Computed lattice parameter b and mean nearest-neighbour distance of crystals of space group P2/m that contain iodine

The table summarizes the lattice parameter b and mean nearest-neighbour distance computed for 7 crystals of space group P2/m that contain iodine, using the PBE+D3(BJ) method as implemented in CP2K 2026.2.

| crystal | b (Å) | mean nearest-neighbour distance (Å) |
|---|---|---|
| SnPbI4 | 4.5323 | 3.2221 |
| MgInTe2I | 4.2118 | 2.8891 |
| GaCuI4 | 4.0229 | 2.8267 |
| MgInSe2I | 3.9873 | 2.7018 |
| NaMgHI2 | 4.0896 | 2.6400 |
| MgAlSe2I | 3.7309 | 2.6160 |
| MgInS2I | 3.8453 | 2.5851 |

Crystals with a larger mean nearest-neighbour distance tend to show a larger lattice parameter b as well. An exception is provided by GaCuI4 and NaMgHI2: GaCuI4 has the larger mean nearest-neighbour distance (2.8267 Å against 2.6400 Å), yet its lattice parameter b is smaller (4.0229 Å against 4.0896 Å). A steady rise in lattice parameter b is observed along the series MgInS2I 3.8453 Å, MgInSe2I 3.9873 Å, MgInTe2I 4.2118 Å, in which one element is exchanged for successively heavier members of the same group.